Calculated values of change in volume per atom and distance to the site's neighbours for point defects in crystals that contain silver

Calculations with PBEsol in GPAW 26.7.0 were made for 7 point defects in crystals that contain silver, and the change in volume per atom and distance to the site's neighbours obtained from them are listed below.

| crystal | crystal structure | defect | change in volume (%) | mean distance to neighbours (Å) |
|---|---|---|---|---|
| Ag3Au3Sn2 | P-6m2 | 16.7% Bi | 1.644 | 3.0438 |
| Ag | fcc | 3.7% Ba | 4.977 | 3.0109 |
| Al6Ag | R-3 | Au-doped, cell of 28 atoms | −0.174 | 2.8487 |
| AgAu2Pd | P2/m | 25% Mg | −0.798 | 2.8438 |
| Cu3AgI4 | P-43m | Zn-doped, cell of 32 atoms | 0.680 | 2.8268 |
| Li4ZnAg2Ge | R3m | Ga-doped, cell of 32 atoms | 0.090 | 2.6876 |
| Ag5Pb2O6 | P-31m | 25% In | −2.202 | 2.1825 |

The distance to the site's neighbours ranged from 2.1825 Å for Ag5Pb2O6 with 25% In to 3.0438 Å for Ag3Au3Sn2 with 16.7% Bi. The change in volume per atom and the distance to the site's neighbours went largely together: a larger change in volume per atom usually came with a larger distance to the site's neighbours. An exception was found in Zn-doped Cu3AgI4 and Au-doped Al6Ag. Although the change in volume per atom was larger for Zn-doped Cu3AgI4 (0.680 %) than for Au-doped Al6Ag (−0.174 %), the distance to the site's neighbours of Zn-doped Cu3AgI4 was smaller: 2.8268 Å against 2.8487 Å.